We computed the shear modulus, mean nearest-neighbour distance, bulk modulus and density of 15 crystals of three elements with MEAM in LAMMPS. The values are listed below.

| crystal | structure | shear modulus (GPa) | mean nearest-neighbour distance (Å) | bulk modulus (GPa) | density (g/cm³) |
|---|---|---|---|---|---|
| Al2CoNi | P2_1 | 53.4 | 2.389 | 141.6 | 5.7 |
| Mn2FeCo | P4/mmm | 54.6 | 2.463 | 165.7 | 8.0 |
| Fe4CoNi2 | R-3m | 62.3 | 2.462 | 185.1 | 8.2 |
| Ti3Al2Ni3 | Pm | 62.4 | 2.520 | 143.4 | 5.6 |
| MnFe2Co2 | Fmm2 | 63.3 | 2.439 | 188.4 | 8.2 |
| Fe9Co5Ni2 | P4/mmm | 67.0 | 2.461 | 203.4 | 8.2 |
| Fe2CoNi | Imm2 | 71.1 | 2.515 | 200.9 | 8.3 |
| MnCoNi2 | Pmmm | 72.2 | 2.483 | 181.8 | 8.5 |
| Mn2CoNi5 | Pmmm | 73.0 | 2.506 | 178.6 | 8.5 |
| Fe8Co7Ni | P4/mmm | 76.4 | 2.471 | 209.9 | 8.2 |
| FeCoNi | C2/m | 78.8 | 2.505 | 201.9 | 8.5 |
| MnCoNi6 | Amm2 | 82.4 | 2.489 | 186.3 | 8.7 |
| Al2CoNi | Pmma | 82.8 | 2.458 | 160.8 | 6.0 |
| MnCoNi6 | Pmm2 | 82.9 | 2.483 | 187.0 | 8.7 |
| FeCoNi6 | Fm-3m | 86.6 | 2.505 | 188.7 | 8.7 |

In most cases, a higher density goes together with a higher shear modulus. The trend does not hold for Fe2CoNi and Al2CoNi (Pmma). Although Fe2CoNi has the higher density of the two (8.3 g/cm³ against 6.0 g/cm³), its shear modulus is lower than that of Al2CoNi (Pmma) (71.1 GPa against 82.8 GPa). Among the crystals in the table, FeCoNi6 has the highest shear modulus (86.6 GPa) and Al2CoNi (P2_1) has the lowest shear modulus (53.4 GPa).